## Computed maximum atomic spin moment and degree of spin polarisation near the Fermi level in crystals of space group P6/mmm

For this exercise I calculated the maximum atomic spin moment and degree of spin polarisation near the Fermi level of 14 crystals of space group P6/mmm with PBE, running FLEUR MaX-R8.1, and collected the results in the table below. All calculations start from structures relaxed with another method, PBEsol. I did not calculate the mean atomic mass. It comes directly from the chemical formula.

| crystal | max. spin moment of an atom (μB) | mean atomic mass (u) | degree of spin polarisation (%) |
|---|---|---|---|
| CrB2 | 0.547 | 24.5 | 58 |
| CaNi5 | 0.477 | 55.6 | 41 |
| SmNi2Si3 | 5.475 | 58.7 | 78 |
| Ni | 0.678 | 58.7 | 79 |
| TbYAl4 | 5.966 | 59.3 | 76 |
| GdNi2Si3 | 6.907 | 59.8 | 19 |
| ZnCo | 1.325 | 62.2 | 33 |
| SrNi5 | 0.483 | 63.5 | 47 |
| YCo5 | 1.536 | 63.9 | 77 |
| LaCo5 | 1.515 | 72.3 | 81 |
| TbYGa4 | 5.903 | 87.8 | 74 |
| LuCo3Ag2 | 1.542 | 94.6 | 53 |
| CeIr3B2 | 0.495 | 123.1 | 43 |
| NdIr3B2 | 3.302 | 123.8 | 92 |

The degree of spin polarisation near the Fermi level ranges from 19 % for GdNi2Si3 up to 92 % for NdIr3B2. I find no clear connection between maximum atomic spin moment and degree of spin polarisation near the Fermi level among these crystals. If I take only the 3 crystals that contain yttrium, the mean degree of spin polarisation near the Fermi level is 76 %. Without them it is 57 %.